### The band gaps of crystals that contain oxygen

The table below lists the band gaps of 10 crystals that contain oxygen, calculated with LDA in VASP 6.6.1. The crystal structures used in these calculations had previously been relaxed with PBEsol. The mean atomic mass requires no calculation. It is obtained from the formula of each crystal.

```
crystal    structure  mean atomic mass (u)  band gap (eV)
FeBO3           R-3c                    23            0.0
ScAlO3        I4/mcm                    24            2.7
Ti3Zn2O8        R-3m                    31            1.8
SrTi2GeO6     P4/mmm                    35            1.9
BaCaTi2O6     P4/mmm                    37            1.7
KCuSbO3         Imm2                    45            0.0
PbAs2O6        P-31m                    50            2.1
Zr2FePbO6     P4/mmm                    54            0.0
Ba2LaTaO6       C2/m                    69            3.5
LaFeBiO       P4/nmm                   105            0.0
```

There is no evident relation in this table between the band gap of a crystal and its mean atomic mass. The 3 crystals that contain iron have a mean band gap of 0.0 eV, against 2.0 eV for the remaining crystals. As is common for LDA, the calculated band gaps are typically smaller than the measured values.